# Calculated formation energy and mean nearest-neighbour distance of crystals that contain arsenic

In this exercise we work with 12 crystals that contain arsenic, whose formation energy and mean nearest-neighbour distance were computed at the PET-OMat-S level in UPET 0.3.1. Only the mean atomic mass was obtained without calculation, simply from the formula.

| crystal | structure | formation energy (eV/atom) | mean nearest-neighbour distance (Å) | mean atomic mass (u) |
|---|---|---|---|---|
| NbCrW2AsP | Pm | -0.135 | 2.55 | 103 |
| SbAs | P4/mmm | 0.171 | 2.92 | 98 |
| In2BSb2As | I-4m2 | 0.182 | 2.53 | 93 |
| AlGa2In3As6 | P31m | -0.276 | 2.54 | 80 |
| Ca3Ag3SbAs2 | P-62m | -0.751 | 2.90 | 79 |
| Cu6SbAsSe8 | Amm2 | -0.118 | 2.43 | 76 |
| MnCdAsCl | R3m | -0.295 | 2.55 | 69 |
| Ga5InAs3P3 | P31m | -0.323 | 2.44 | 65 |
| AlGa4As3N2 | R3m | -0.189 | 2.19 | 56 |
| Al5GaAs6 | Cm | -0.452 | 2.48 | 55 |
| Ga6AsP5 | P3m1 | -0.395 | 2.40 | 54 |
| B3SbAs2 | P3m1 | 0.186 | 2.11 | 51 |

At the top of the range stands SbAs, with a mean nearest-neighbour distance of 2.92 Å. At the bottom stands B3SbAs2, with 2.11 Å. If the rows are compared pairwise, the one with the larger mean nearest-neighbour distance usually also has the higher mean atomic mass. Against the tendency, MnCdAsCl combines a larger mean nearest-neighbour distance than In2BSb2As (2.55 Å against 2.53 Å) with a mean atomic mass that is lower (69 u against 93 u). For In2BSb2As the mean nearest-neighbour distance is 2.53 Å, for MnCdAsCl it is 2.55 Å, nearly equal. Their mean atomic mass, however, is 93 u and 69 u respectively.